## Arsenic-doped crystals that contain tellurium and their change in volume per atom and distance to the site's neighbours

This table gives calculated change in volume per atom and distance to the site's neighbours for 9 arsenic-doped crystals that contain tellurium. All values come from rev-vdW-DF2 calculations that we run in VASP 6.6.1.

```
crystal    crystal structure                      defect  change in volume (%)  mean distance to neighbours (Å)
Ga4TeSe2S               P3m1  As-doped, cell of 32 atoms                −0.396                             2.46
TiMoTe4                P-6m2  As-doped, cell of 24 atoms                −1.123                             2.53
PdTe2                   Pa-3  As-doped, cell of 24 atoms                −1.315                             2.67
WMo3Te8                P-6m2  As-doped, cell of 36 atoms                −1.373                             2.54
Mo2Te3S                 P3m1  As-doped, cell of 24 atoms                −1.851                             2.54
TaWTe4                 P-6m2  As-doped, cell of 24 atoms                −1.884                             2.56
WTe2                P6_3/mmc  As-doped, cell of 24 atoms                −2.035                             2.54
GeSb2Te4                 R3m  As-doped, cell of 28 atoms                −2.102                             2.78
SnBiSbTe4                R3m  As-doped, cell of 28 atoms                −2.480                             3.03
```

The largest change in volume per atom we find is that of As-doped Ga4TeSe2S, −0.396 %, and the smallest change in volume per atom is that of As-doped SnBiSbTe4, −2.480 %. As a rule, the table shows a smaller distance to the site's neighbours for crystals whose change in volume per atom is larger. As-doped PdTe2 does not follow this trend. Its change in volume per atom is larger than that of As-doped WTe2 (−1.315 % against −2.035 %), but its distance to the site's neighbours is larger (2.67 Å against 2.54 Å).